# Crystals of space group P3m1 that contain bromine: calculated elastic constant C13, elastic constant C33 and density

The table below summarises the elastic constant C13, elastic constant C33 and density of 7 crystals of space group P3m1 that contain bromine. All values were obtained from rev-vdW-DF2 calculations performed in VASP 6.6.1.

| crystal | C13 (GPa) | C33 (GPa) | density (g/cm³) |
|---|---|---|---|
| CdPb2Br6 | 10 | 19.50 | 5.6 |
| SrIBr | 8 | 14.89 | 4.0 |
| BaIBr | 9 | 10.54 | 4.2 |
| SnIBr | 10 | 19.36 | 4.8 |
| PbIBr | 10 | 18.08 | 5.9 |
| GeIBr | 10 | 22.50 | 4.8 |
| CdIBr | 10 | 21.43 | 5.4 |

The highest density in the table belongs to PbIBr (5.9 g/cm³), and the lowest to SrIBr (4.0 g/cm³). On the whole, the data show a positive tendency, with a higher density mostly found alongside a higher elastic constant C13.